The band gaps of 8 crystals that contain caesium were calculated with TASK in GPAW, and the results are collected in the following table. Prior to these calculations, all structures were relaxed with r2SCAN. No calculation is needed for the mean atomic mass, which follows from the composition given by the formula.

```
crystal	band gap (eV)	mean atomic mass (u)
CsCaF3 (cubic perovskite)	10.7	46
Cs2NaYF6 (Fm-3m)	10.2	49
Cs2NaYCl6 (Fm-3m)	6.7	59
CsI (CsCl type)	6.3	130
Cs2MnSe2 (Ibam)	3.2	96
CsYHgSe3 (Cmcm)	2.6	110
Cs3Sb (P6_3/mmc)	2.0	130
CsGeCl3 (cubic perovskite)	1.4	62
```

Mean atomic mass and band gap are negatively correlated in this set: crystals whose mean atomic mass is higher mostly have a smaller band gap. The trend does not hold for CsI and CsGeCl3. Although the mean atomic mass of CsI, 130 u, is higher than that of CsGeCl3, 62 u, the band gap of CsI (6.3 eV) is larger than that of CsGeCl3 (1.4 eV). Calculations of this kind do not show whether all of these crystals can be made, and some of them exist only on paper.